Listed below are the Young's modulus, density of states near the Fermi level and Poisson's ratio of 6 crystals that contain ruthenium, each of them calculated at the PBEsol level with the unnamed code.

| crystal | Young's modulus (GPa) | DOS within 0.2 eV of the Fermi level (states/eV per atom) | Poisson's ratio |
|---|---|---|---|
| PdRu (P-3m1) | 253.7 | 1.32 | 0.3377 |
| AlCuRu2 (Heusler) | 266.4 | 1.18 | 0.3067 |
| AlCoCuRu (P4mm) | 220.6 | 1.17 | 0.3192 |
| IrRu (P-3m1) | 452.3 | 0.96 | 0.2951 |
| Al4CoNiRu2 (I4/mmm) | 279.2 | 0.50 | 0.2638 |
| Ba2CeRuO6 (Fm-3m) | 167.1 | 0.40 | 0.3184 |

Of all the crystals listed, IrRu shows the highest Young's modulus (452.3 GPa), while the lowest Young's modulus belongs to Ba2CeRuO6 (167.1 GPa). As a rough tendency, rather than a strict rule, the Young's modulus is lower for those crystals whose Poisson's ratio is higher. The comparison between PdRu and Ba2CeRuO6 does not fit this picture. The Poisson's ratio of PdRu is 0.3377, higher than the 0.3184 of Ba2CeRuO6, but the Young's modulus of PdRu is higher, at 253.7 GPa compared with 167.1 GPa.